## Calculated band gap, electron affinity and ionisation energy of films that contain aluminium

We consider here 8 films that contain aluminium, whose band gap, electron affinity and ionisation energy were computed with revPBE+D3(BJ) in VASP and are listed in the table that follows. All structures had been relaxed beforehand at the PBE level.

| crystal | crystal structure | film | band gap (eV) | electron affinity (eV) | ionisation energy (eV) |
|---|---|---|---|---|---|
| CaAl2Ge2(11-20) | P-3m1 | 8.4 Å | 0.4 | 3.4 | 3.761 |
| AlBAs2(11-20) | R3m | 7.4 Å | 0.7 | 4.3 | 5.028 |
| AlGaCu2O4(11-20) | P-3m1 | 7.4 Å | 0.9 | 3.7 | 4.583 |
| AlCuTe2(110) | I-42d | 8.6 Å | 1.0 | 3.9 | 4.932 |
| GaAlAs2(11-20) | R3m | 12.2 Å | 1.0 | 4.0 | 5.045 |
| AlGaInAs3(11-20) | P3m1 | 8.3 Å | 1.2 | 3.8 | 5.003 |
| AlInAs2(11-20) | R3m | 8.4 Å | 1.3 | 3.8 | 5.087 |
| AlP(110) | zinc blende | 3.9 Å | 2.4 | 3.6 | 5.985 |

The extremes of band gap are found in AlP(110) (2.4 eV) and CaAl2Ge2(11-20) (0.4 eV). Taken as a whole, the table shows the ionisation energy increasing with the band gap, albeit not in every case. Compare AlCuTe2(110) with AlBAs2(11-20). With 1.0 eV against 0.7 eV, AlCuTe2(110) has a larger band gap, yet its ionisation energy of 4.932 eV is lower than the 5.028 eV of AlBAs2(11-20).